Results for point defects in crystals that contain phosphorus: density of states near the Fermi level and substitution energy

The table lists the density of states near the Fermi level and substitution energy of 10 point defects in crystals that contain phosphorus. All values were calculated with PBEsol in VASP.

```
crystal      crystal structure                      defect  DOS within 0.4 eV of the Fermi level (states/eV per atom)  substitution energy (eV)
SrHfP2                    R-3m   Y-doped, cell of 28 atoms                                                      0.172                     -0.98
Na2Mn2AsP                 P4mm   O-doped, cell of 24 atoms                                                      0.569                     -0.50
In2BP2N                   P3m1  Si-doped, cell of 24 atoms                                                      0.174                     -0.48
In3Sb2P                   P3m1   S-doped, cell of 24 atoms                                                      0.127                     -0.43
Ga4In2Sb3P3               Pmm2  Mg-doped, cell of 24 atoms                                                      0.118                      0.14
InBP2                      R3m  Hg-doped, cell of 28 atoms                                                      0.168                      0.27
AlIn3PN3                  P3m1  Sn-doped, cell of 32 atoms                                                      0.142                      0.71
B2PN                      P3m1   S-doped, cell of 48 atoms                                                      0.061                      1.26
Ga6PN5                    P3m1   C-doped, cell of 36 atoms                                                      0.037                      1.84
B4PN3                       Cm   C-doped, cell of 40 atoms                                                      0.092                      2.44
```

In most pairs of crystals, the one with the higher density of states near the Fermi level has the lower substitution energy. Hg-doped InBP2 and S-doped In3Sb2P go against this tendency. Hg-doped InBP2 has the higher density of states near the Fermi level, 0.168 states/eV per atom against 0.127 states/eV per atom. Yet its substitution energy is higher, 0.27 eV against -0.43 eV.

Split the table into the 5 crystals that contain nitrogen and the others. The mean substitution energy is 1.15 eV in the first group. It is -0.30 eV in the second. No crystal in the table exceeds the substitution energy of C-doped B4PN3, which is 2.44 eV. None falls below that of Y-doped SrHfP2, which is -0.98 eV. Each defect is neutral. Its energy counts exchanged atoms against the pure elements.